The following values of electron affinity, ionisation energy and minimum direct gap were obtained from rev-vdW-DF2 calculations in CP2K 2026.2 for 9 films that contain silicon. The crystal structures had been relaxed with PBEsol before these calculations.

| crystal | crystal structure | film | electron affinity (eV) | ionisation energy (eV) | minimum direct gap (eV) |
|---|---|---|---|---|---|
| SiGe3(10-10) | P6_3mc | 13.7 Å, H-capped | 3.42 | 4.04 | 0.6 |
| HfNiSi(110) | half-Heusler | 4.0 Å | 3.93 | 4.14 | 0.2 |
| SiGe(100) | Iba2 | 6.8 Å, H-capped | 3.79 | 4.39 | 0.9 |
| SiGe3Sn2(11-20) | P3m1 | 4.2 Å, H-capped | 3.29 | 5.10 | 2.1 |
| SiC(10-10) | wurtzite | 5.3 Å, H-capped | 1.65 | 5.24 | 3.7 |
| MgSiN2(110) | I-42d | 4.9 Å | 3.34 | 5.26 | 2.1 |
| Si3N4(0001) | P6_3/m | 4.4 Å | 4.74 | 5.97 | 1.3 |
| Y2Si2O7(010) | P2_1/c | 10.8 Å | 2.66 | 6.74 | 4.1 |
| SiO2(001) | P4_12_12 | 5.3 Å | 4.33 | 7.97 | 3.7 |

The minimum direct gap is largest for Y2Si2O7(010), at 4.1 eV, and smallest for HfNiSi(110), at 0.2 eV. The table shows a tendency for the ionisation energy to be higher in crystals whose minimum direct gap is larger.

An exception is found in SiC(10-10) and Si3N4(0001): although the minimum direct gap of SiC(10-10) is larger (3.7 eV against 1.3 eV), its ionisation energy is lower than that of Si3N4(0001) (5.24 eV against 5.97 eV). The mean minimum direct gap is 1.2 eV for the 3 crystals that contain germanium and 2.5 eV for the others.